Crystals of space group P4/mmm that contain palladium and their maximum atomic spin moments

We consider here 6 crystals of space group P4/mmm that contain palladium, whose maximum atomic spin moments were computed with r2SCAN in GPAW and are listed in the table that follows. The geometries used here are those obtained from an earlier relaxation with PBEsol. It should be borne in mind that the mean atomic mass follows from the formula rather than from the calculations.

```
crystal,max. spin moment of an atom (μB),mean atomic mass (u)
FeNiPdPt,3.33,104.0
Fe5Co2PdPt2,3.17,89.4
FePd,3.14,81.1
FeCo2Pd,3.05,70.0
Fe2CoPd,3.02,69.3
NiPd,0.96,82.6
```

The extremes of maximum atomic spin moment are found in FeNiPdPt (3.33 μB) and NiPd (0.96 μB). A higher mean atomic mass tends to accompany a larger maximum atomic spin moment in this table. The tendency does not hold for NiPd and FeCo2Pd. Although the mean atomic mass of NiPd is higher (82.6 u as against 70.0 u), its maximum atomic spin moment of 0.96 μB is smaller than the 3.05 μB of FeCo2Pd.